Calculated band gap and effective hole mass for crystals that contain tellurium

Below you find the band gap and effective hole mass of 16 crystals that contain tellurium. None of these values were measured. They were calculated with GLLB-SC in GPAW. The structures used here were not relaxed with the same method. They were relaxed beforehand with PBEsol. The column with the mean atomic mass needs no calculation. You can get it from the formula alone.

```
crystal               band gap (eV)  hole mass (mₑ)  mean atomic mass (u)
Zn2Be2Te2SeS (P3m1)             2.1            0.33                  64.4
LiInTe2 (I-42d)                 2.6            0.48                  94.2
Mg2TeSe (Cm)                    4.1            0.68                  63.8
Zn4TeSe2S (P-42m)               2.0            0.27                  72.4
Cd5HgTe5S (Cm)                  1.0            0.20                 119.4
Mg3Te2S (I-4m2)                 4.2            0.58                  60.0
CdGePbTe4 (I-4)                 0.6            0.55                 128.9
LiGaTe2 (I-42d)                 2.8            0.40                  83.0
MgZnHgTe3 (C222_1)              1.7            0.39                 112.2
ZnCdSiTe4 (Ama2)                2.3            0.35                 102.3
Cd6Te3Se2S (P3m1)               0.8            0.21                 103.9
Al2CdTe4 (I-4)                  2.9            0.34                  96.7
Li2Te (antifluorite)            4.3            0.53                  47.2
Mg3PbTe2Se2 (Cm)                3.0            0.73                  86.7
MgCdTe2 (R3m)                   2.4            0.32                  98.0
Mg4Te3Se (Cm)                   4.1            0.58                  69.9
```

Now compare the band gap with the effective hole mass. Crystals with a larger band gap mostly have a larger effective hole mass as well. This is a tendency, not a strict rule. Here is one exception. The band gap of MgCdTe2 is 2.4 eV, and that of CdGePbTe4 is 0.6 eV. So MgCdTe2 has the larger band gap. But the effective hole mass of MgCdTe2 is smaller: 0.32 mₑ, compared with 0.55 mₑ for CdGePbTe4. One caution applies here. Some of these crystals exist only on paper. Calculations of this kind do not tell us whether all of them can be made.